**Calculated volume per atom, density and formation energy of crystals that contain lead**

This section turns to 9 crystals that contain lead, whose volume per atom, density and formation energy were computed with revTPSS as implemented in VASP 6.6.1 and are listed in the table that follows.

```
crystal	structure	volume per atom (Å³)	density (g/cm³)	formation energy (eV/atom)
PbTe	NiAs type	34.91	7.964	-0.353
Pb3Te2Se	I4/mmm	32.74	8.080	-0.426
Pb6TeSe3S2	Cm	29.23	7.914	-0.484
Pb4TeSeS2	C2/m	28.74	7.941	-0.510
Pb2SeS	Cm	27.94	7.806	-0.517
CdPb	WC type	26.21	10.125	0.085
SnPb4S5	I4/mmm	25.88	7.107	-0.543
PbZrO3	cubic perovskite	14.47	7.949	-2.462
Si3PbC4	P3m1	12.11	5.817	0.288
```

In this table, the density and the formation energy do not appear to be related in any clear way.